We calculated the mean nearest-neighbour distance and surface energy of 13 films with (100) faces with SevenNet-0 as implemented in SevenNet, and the values are collected in the table.

```
crystal	crystal structure	film	mean nearest-neighbour distance (Å)	surface energy (J/m²)
ScB2N3(100)	C2/m	10.6 Å	1.5694	0.46
CaCu2O3(100)	Pmmn	6.1 Å	1.9263	0.59
Ti2NbN3(100)	C2/m	12.9 Å	2.0813	0.90
Zr2HfTi3N6(100)	C2/m	14.0 Å	2.1079	2.18
NiGe(100)	Pnma	8.1 Å	2.4000	1.38
AlNi(100)	C2/m	16.0 Å	2.4326	1.88
VNi3(100)	I4/mmm	5.2 Å	2.4347	2.28
LaCoSi(100)	P4/nmm	6.1 Å	2.4706	1.00
SrFe2As2(100)	I4/mmm	7.9 Å	2.4729	0.96
In3As2P(100)	Imm2	4.3 Å	2.5895	0.39
WMo(100)	Cmmm	4.8 Å	2.6295	4.33
Mg4HgTe5(100)	I-4	20.4 Å	2.7864	0.42
La4BiSb(100)	I4mm	9.4 Å	3.2920	0.49
```

In this set of crystals, the surface energy varied without any apparent dependence on the mean nearest-neighbour distance.